Table of band gaps: crystals of space group P3m1 that contain nitrogen

Using VASP, the band gaps of 12 crystals of space group P3m1 that contain nitrogen were calculated with PBEsol. The results are set out in the table below. Note the difference in kind: the mean atomic mass comes from the formula, not from the calculations.

```
crystal  mean atomic mass (u)  band gap (eV)
Al7GaN8                    23            3.8
ScAlN2                     25            3.1
GaAlN2                     31            2.7
AlGa7N8                    39            2.1
GaN                        42            1.9
Ga7InN8                    45            1.4
Ga3InN4                    48            0.7
GaInN2                     53            0.3
AlIn7N8                    59            0.1
GaIn3N4                    59            0.0
GaIn7N8                    62            0.0
Ta2N                      125            0.0
```

Averaged over the 6 crystals that contain indium, the band gap is 0.4 eV. Over the remaining crystals it is 2.3 eV. There is a tendency for band gap and mean atomic mass to run in opposite directions: a larger band gap generally comes with a lower mean atomic mass.